**Point defects in crystals that contain strontium: calculated outward shift of the neighbours, defect formation energy and maximum shift of a host atom**

The table below lists the outward shift of the neighbours, defect formation energy and maximum shift of a host atom of 10 point defects in crystals that contain strontium, calculated with MACE-MPA-0 in MACE.

<table>
<tr><th>crystal</th><th>crystal structure</th><th>defect</th><th>mean outward shift of neighbours (Å)</th><th>defect formation energy (eV)</th><th>max. shift of a host atom (Å)</th></tr>
<tr><td>SrGa2</td><td>P6/mmm</td><td>Ga vacancy, cell of 23 atoms</td><td>0.049</td><td>1.6</td><td>0.052</td></tr>
<tr><td>SrAuSi3</td><td>I4mm</td><td>Sr vacancy, cell of 24 atoms</td><td>−0.022</td><td>2.8</td><td>0.059</td></tr>
<tr><td>SrSiO3</td><td>cubic perovskite</td><td>Sr vacancy, cell of 39 atoms</td><td>0.021</td><td>7.9</td><td>0.086</td></tr>
<tr><td>SrCu5</td><td>P6/mmm</td><td>Cu vacancy (6-fold site), +3% biaxial strain in the (0001) plane, cell of 35 atoms</td><td>0.002</td><td>0.7</td><td>0.106</td></tr>
<tr><td>Sr3P4</td><td>Fdd2</td><td>P vacancy (8-fold site), cell of 27 atoms</td><td>0.011</td><td>1.0</td><td>0.137</td></tr>
<tr><td>SrSn2As2</td><td>R-3m</td><td>As vacancy, +1.6% biaxial strain in the (0001) plane, cell of 34 atoms</td><td>−0.049</td><td>1.8</td><td>0.179</td></tr>
<tr><td>SrTiO3</td><td>cubic perovskite</td><td>O vacancy, cell of 34 atoms</td><td>0.142</td><td>4.7</td><td>0.190</td></tr>
<tr><td>Sr2LiGe3</td><td>Pnnm</td><td>Li-on-Ge antisite (4-fold site), cell of 48 atoms</td><td>0.058</td><td>1.0</td><td>0.193</td></tr>
<tr><td>SrAu2O4</td><td>I4_1/a</td><td>Au vacancy, cell of 27 atoms</td><td>0.189</td><td>3.5</td><td>0.254</td></tr>
<tr><td>Sr2HfTiO6</td><td>I4/m</td><td>Ti-on-Sr antisite, cell of 30 atoms</td><td>−0.066</td><td>2.6</td><td>0.725</td></tr>
</table>

The maximum shift of a host atom ranges from 0.052 Å for the Ga vacancy in SrGa2 to 0.725 Å for the Ti-on-Sr antisite in Sr2HfTiO6. Here the maximum shift of a host atom varies without clear regard to the outward shift of the neighbours. Splitting the table by whether the crystals contain oxygen gives a mean maximum shift of a host atom of 0.314 Å for those 4 and 0.121 Å for the rest. All defects are treated as neutral, with energies given for atoms exchanged with the pure elements.